Table of electron affinity, ionisation energy and band gap for sheets that contain selenium

For 7 sheets that contain selenium I calculated the electron affinity, ionisation energy and band gap with PBE0@PBE, using GPAW, and collected the results below. The geometries used here were relaxed with PBE+D3(BJ) first.

| crystal | form | electron affinity (eV) | ionisation energy (eV) | band gap (eV) |
|---|---|---|---|---|
| WMoSe4 | 2 layers | 3.2 | 5.6 | 2.347 |
| MoSe2 | 2 layers | 3.3 | 5.6 | 2.266 |
| HfSe2 | 2 layers | 4.4 | 6.3 | 1.870 |
| SnSe2 | 5 layers | 4.9 | 6.6 | 1.786 |
| Bi4Se3S3 | 2 layers | 4.8 | 6.4 | 1.603 |
| Bi2Se3 | 2 layers | 4.7 | 6.1 | 1.351 |
| Sb2Se3 | parallel, Se over Sb | 4.5 | 5.5 | 0.983 |

Ionisation energy and electron affinity tend to move together here. The crystals with a higher ionisation energy mostly show a larger electron affinity. Compare WMoSe4 and Sb2Se3: WMoSe4 has an ionisation energy of 5.6 eV and Sb2Se3 one of 5.5 eV, so WMoSe4 has the higher ionisation energy. Its electron affinity is smaller, though: 3.2 eV for WMoSe4, 4.5 eV for Sb2Se3. The electron affinity runs from 3.2 eV for WMoSe4 up to 4.9 eV for SnSe2.